**Crystals that contain lithium and their density of states near the Fermi level and formation energy**

We calculate the density of states near the Fermi level and formation energy of 9 crystals that contain lithium with PBEsol in Quantum ESPRESSO, and the following table reports the results.

| crystal | DOS within 0.2 eV of the Fermi level (states/eV per atom) | formation energy (eV/atom) |
|---|---|---|
| Li2Y (cubic Laves) | 0.90 | 0.1211 |
| CaLi2 (cubic Laves) | 0.82 | −0.0183 |
| Li3SbTe4 (Pm-3m) | 0.58 | −0.2862 |
| SrLi2CdH6 (P4/mmm) | 0.09 | −0.1278 |
| Li2FeCoO4 (I-4m2) | 0.60 | −1.5304 |
| LiB2C4 (Amm2) | 0.23 | 0.0003 |
| Li4Au (R-3m) | 0.39 | −0.1495 |
| LiTiO3 (P4mm) | 0.50 | −2.2971 |
| LiCd3 (Cu3Au type) | 0.34 | −0.1658 |

The density of states near the Fermi level spans a range from 0.09 states/eV per atom for SrLi2CdH6 to 0.90 states/eV per atom for Li2Y. In this table the formation energy and the density of states near the Fermi level show no clear relation.